Calculations with SevenNet-0 in SevenNet 0.13.0 were carried out for 14 crystals that contain tellurium, and the resulting Debye temperature, volume per atom and elastic constant C12 are tabulated below.

| crystal | elastic Debye temperature (K) | volume per atom (Å³) | C12 (GPa) |
|---|---|---|---|
| MnCuTe2 (R-3m) | 221.9 | 21.8 | 43.74 |
| Cu2SnPbTe4 (I-4) | 109.8 | 33.5 | 33.65 |
| Cd3PbTe4 (R3m) | 115.2 | 38.8 | 25.84 |
| ZnTe (wurtzite) | 182.4 | 29.6 | 35.10 |
| Mg6TeSe5 (P3m1) | 248.7 | 28.1 | 34.08 |
| V4GaTe8 (F-43m) | 147.6 | 27.5 | 8.49 |
| MgZnTe2 (P4/mmm) | 229.7 | 25.5 | 45.93 |
| CuPTe2 (P-4m2) | 117.6 | 26.2 | 71.52 |
| PdTe2 (Pa-3) | 105.5 | 25.0 | 65.70 |
| Sn2PbTe2Se (P3m1) | 144.0 | 32.0 | 31.41 |
| PbTe (rock salt) | 166.4 | 35.4 | 7.41 |
| Zn6TeSe5 (P3m1) | 225.2 | 24.6 | 44.67 |
| ThGeTe (I4/mmm) | 198.4 | 27.5 | 54.19 |
| TiSn3Te8 (R-3m) | 77.5 | 33.6 | 10.47 |

- The elastic constant C12 and the volume per atom are seen to move in opposite directions in most cases, so that crystals with a higher elastic constant C12 tend to show a smaller volume per atom.
- An exception to this is found in Cu2SnPbTe4 and V4GaTe8. The elastic constant C12 of Cu2SnPbTe4 is higher (33.65 GPa against 8.49 GPa), yet its volume per atom is larger, at 33.5 Å³ compared with 27.5 Å³.
- For the 4 crystals that contain lead, the volume per atom averages 34.9 Å³. The remaining crystals average 26.9 Å³.